## Computed minimum direct gap and mean nearest-neighbour distance of crystals that contain selenium

Below are the minimum direct gap and mean nearest-neighbour distance of 15 crystals that contain selenium. All values were calculated at the PBE+D3 level with SIESTA.

```
crystal      structure  minimum direct gap (eV)  mean nearest-neighbour distance (Å)
Ca3Se2S          P-6m2                      2.7                                2.909
InSe              C2/m                      1.1                                2.721
Mg5ZnSe6        P4/mmm                      1.1                                2.705
InSe          P6_3/mmc                      0.2                                2.688
SnSeS             P3m1                      0.8                                2.677
NaPTeSe           P3m1                      0.2                                2.594
Cd6TeSeS4           R3                      0.9                                2.574
Cd3HgSeS3           Pm                      0.6                                2.557
Cd4SeS3             Cm                      1.1                                2.557
ZnSe            P6_222                      1.0                                2.515
Bi2SeO2           R-3m                      1.4                                2.495
ZnSe       zinc blende                      1.4                                2.476
Ga2SeS           P-6m2                      0.9                                2.434
BeSe          wurtzite                      4.6                                2.234
Ba2H3Se6N        P-62m                      0.7                                1.942
```

In this set of crystals, the minimum direct gap and the mean nearest-neighbour distance do not appear to be related in any clear way. The largest mean nearest-neighbour distance in the table belongs to Ca3Se2S (2.909 Å), and the smallest to Ba2H3Se6N (1.942 Å).